## Calculated values: minimum direct gaps of crystals of three elements

The table below lists minimum direct gaps for 8 crystals of three elements, calculated with LDA in GPAW 26.7.0. Structures were not relaxed at this level but taken from an r2SCAN+D3(BJ) relaxation. Note on the mass column: it is determined by the formula and involves no calculation.

| crystal | mean atomic mass (u) | minimum direct gap (eV) |
|---|---|---|
| BiSbTe3 (P2/m) | 143 | 0.2 |
| SiSeS (P2/m) | 46 | 0.7 |
| MoTe4Br (P-1) | 114 | 0.8 |
| Sn3Se4S2 (P3m1) | 82 | 0.9 |
| TiCl2F2 (Cmmm) | 31 | 1.1 |
| ZrIN (Pmmn) | 77 | 1.2 |
| W2Se3S (P3m1) | 106 | 1.2 |
| Hf3Se2S4 (P-1) | 91 | 1.2 |

There is no discernible trend of minimum direct gap with mean atomic mass among these entries.